The table below lists the net spin moment per atom and density of states near the Fermi level of 9 crystals that contain cobalt, as calculated with PBEsol in Quantum ESPRESSO.

```json
[
  {"crystal": "Mn2CoNi5 (Pmmm)", "net moment per atom (μB)": 1.2, "DOS within 0.2 eV of the Fermi level (states/eV per atom)": 1.164},
  {"crystal": "AlCo2W (Heusler)", "net moment per atom (μB)": 0.5, "DOS within 0.2 eV of the Fermi level (states/eV per atom)": 1.052},
  {"crystal": "CoNi6Pd (Pmm2)", "net moment per atom (μB)": 0.8, "DOS within 0.2 eV of the Fermi level (states/eV per atom)": 1.548},
  {"crystal": "Co6RhRu (Pmm2)", "net moment per atom (μB)": 1.2, "DOS within 0.2 eV of the Fermi level (states/eV per atom)": 1.123},
  {"crystal": "CoAg (Cmmm)", "net moment per atom (μB)": 0.9, "DOS within 0.2 eV of the Fermi level (states/eV per atom)": 0.952},
  {"crystal": "Fe7Co (P-6m2)", "net moment per atom (μB)": 0.2, "DOS within 0.2 eV of the Fermi level (states/eV per atom)": 1.242},
  {"crystal": "CoNiPt2 (P3m1)", "net moment per atom (μB)": 0.8, "DOS within 0.2 eV of the Fermi level (states/eV per atom)": 1.134},
  {"crystal": "CoPtMo6 (Pm-3)", "net moment per atom (μB)": 0.2, "DOS within 0.2 eV of the Fermi level (states/eV per atom)": 1.104},
  {"crystal": "Co3Ni3Pt2 (Pm)", "net moment per atom (μB)": 1.0, "DOS within 0.2 eV of the Fermi level (states/eV per atom)": 1.116}
]
```

Knowing the net spin moment per atom of a crystal in the table gives little indication of its density of states near the Fermi level. Among the crystals in the table, CoNi6Pd has the highest density of states near the Fermi level, at 1.548 states/eV per atom, while CoAg has the lowest, at 0.952 states/eV per atom.